### Point defects in crystals that contain tellurium: calculated change in volume per atom and distance to the site's neighbours

I calculated change in volume per atom and distance to the site's neighbours for 14 point defects in crystals that contain tellurium with MACE-MPA-0+D3(BJ), using MACE 0.3.16. The results are collected in the table below.

```
crystal	crystal structure	defect	change in volume (%)	mean distance to neighbours (Å)
Ga4Te3Se	P-3m1	P-doped, cell of 48 atoms	-0.735	2.331
Li2ZrTeO6	R3	12.5% Pb	5.892	2.364
Hg2TeSe	R3m	Al-doped, cell of 28 atoms	-1.886	2.489
Mo2TeSeS2	P3m1	Cl-doped, cell of 24 atoms	0.999	2.541
Ga3InTe4	P3m1	6.25% Cl, +2% biaxial strain in the (0001) plane	-0.876	2.592
Ga4Te3S	P3m1	Bi-doped, cell of 32 atoms	1.901	2.708
W2TeSe2S	P3m1	Br-doped, cell of 24 atoms	1.980	2.712
Zn3CdTeSe3	Pmm2	Cl-doped, cell of 32 atoms	0.231	2.717
ZnHg2Te3	C2	Ag-doped, cell of 24 atoms	-1.520	2.733
Cd4Te3Se	P-43m	Sb-doped, cell of 32 atoms	0.179	2.755
W2Mo2TeSe7	P3m1	Bi-doped, cell of 36 atoms	2.012	2.812
Zn2CdHgTe2Se2	Pm	25% Sb	0.796	2.976
MgCdTe2	P3m1	Bi-doped, cell of 36 atoms	1.279	3.072
Bi2Te3	R-3m	25% Pb	-1.164	3.207
```

The largest value of change in volume per atom in this set, 5.892 %, is that of Li2ZrTeO6 with 12.5% Pb. The smallest, -1.886 %, is that of Al-doped Hg2TeSe. I see no clear relation between the distance to the site's neighbours and the change in volume per atom in this table. Among the entries, 3 crystals contain mercury. Their mean change in volume per atom comes to -0.870 %, while the remaining crystals give 1.063 %.